With PBE in Quantum ESPRESSO, the gap between filled and empty levels and defect formation energy were calculated for 12 point defects in crystals that contain tin, and the table collects the results.

\begin{tabular}{lrrrr}
\hline
crystal & crystal structure & defect & gap between filled and empty levels (eV) & defect formation energy (eV) \\
\hline
Si5Sn & P31m & H interstitial, cell of 37 atoms & 0.0 & 1.12 \\
Cd2GeSnO6 & R3 & Cu interstitial, cell of 41 atoms & 0.0 & 2.20 \\
Sn3N4 & P6\_3/m & Li interstitial, cell of 29 atoms & 0.0 & -1.08 \\
Zn2GeSnO6 & R3 & Zn-on-Sn antisite, cell of 40 atoms & 0.0 & 3.52 \\
HfSn3O8 & Pmmm & Sn vacancy (site 1 of 3), cell of 23 atoms & 0.0 & 11.65 \\
Si4Sn & Cm & Sn interstitial, cell of 31 atoms & 0.0 & 3.19 \\
Ge2SnN4 & Imma & Sn-on-Ge antisite (6-fold site), cell of 28 atoms & 0.6 & 0.56 \\
MgZnSn2O6 & R3 & Sn interstitial, cell of 41 atoms & 0.9 & 5.65 \\
Si2SnC3 & Imm2 & C-on-Si antisite, cell of 30 atoms & 1.1 & 3.95 \\
SiSnC2 & P-4m2 & C-on-Si antisite, cell of 32 atoms & 1.1 & 4.66 \\
SiGe2SnO8 & Cmm2 & O vacancy (next to 1 Ge, 1 O, 1 Si and 1 Sn), cell of 23 atoms & 1.9 & 3.42 \\
Si2SnO6 & C2 & Si-on-Sn antisite, cell of 36 atoms & 3.4 & -4.22 \\
\hline
\end{tabular}

Across these crystals, the defect formation energy gives no clear indication of the gap between filled and empty levels. Of the crystals listed, the Sn vacancy in HfSn3O8 has the highest defect formation energy, at 11.65 eV, and the Si-on-Sn antisite in Si2SnO6 the lowest defect formation energy, at -4.22 eV.

All defects are taken as neutral, with energies for atoms exchanged with the pure elements.